For 12 carbon-doped crystals, the distance to the site's neighbours and maximum gap near the Fermi level were calculated with PBE using VASP, and the results are given below.

| crystal | crystal structure | defect | mean distance to neighbours (Å) | max. gap near the Fermi level (eV) |
|---|---|---|---|---|
| SiO2 | R32 | C-doped, cell of 27 atoms | 1.3991 | 5.4 |
| GaAl3N4 | Pm | C-doped, cell of 32 atoms | 1.9775 | 2.7 |
| Al2GaN3 | P3m1 | C-doped, cell of 48 atoms | 1.9663 | 2.5 |
| GaAlN2 | Cm | C-doped, cell of 36 atoms | 1.9695 | 2.4 |
| Al5InN6 | Cm | C-doped, cell of 36 atoms | 2.0214 | 2.1 |
| GaAlP2 | P-4m2 | C-doped, cell of 32 atoms | 2.0209 | 1.5 |
| Sc3In2N5 | C2/m | C-doped, cell of 30 atoms | 2.3201 | 0.9 |
| Hf2SN2 | P6_3/mmc | C-doped, cell of 30 atoms | 2.1682 | 0.7 |
| InAlN2 | Cm | C-doped, cell of 32 atoms | 2.0946 | 0.6 |
| AlGaIn4P6 | Pm | C-doped, cell of 24 atoms | 2.1689 | 0.6 |
| ScAlN2 | R-3m | C-doped, cell of 28 atoms | 2.1741 | 0.5 |
| ScAlInN3 | P-3m1 | C-doped, cell of 48 atoms | 2.3066 | 0.4 |

Crystals with a larger maximum gap near the Fermi level mostly have a smaller distance to the site's neighbours. C-doped Sc3In2N5 and C-doped InAlN2 break the pattern. The maximum gap near the Fermi level is 0.9 eV for C-doped Sc3In2N5 and 0.6 eV for C-doped InAlN2, yet the distance to the site's neighbours of C-doped Sc3In2N5, 2.3201 Å, is larger than the 2.0946 Å of C-doped InAlN2.

The largest distance to the site's neighbours belongs to C-doped Sc3In2N5, at 2.3201 Å, while C-doped SiO2 has the smallest, at 1.3991 Å. For the 3 crystals that contain scandium, the mean distance to the site's neighbours comes to 2.2669 Å. The remaining crystals have a mean of 1.9763 Å.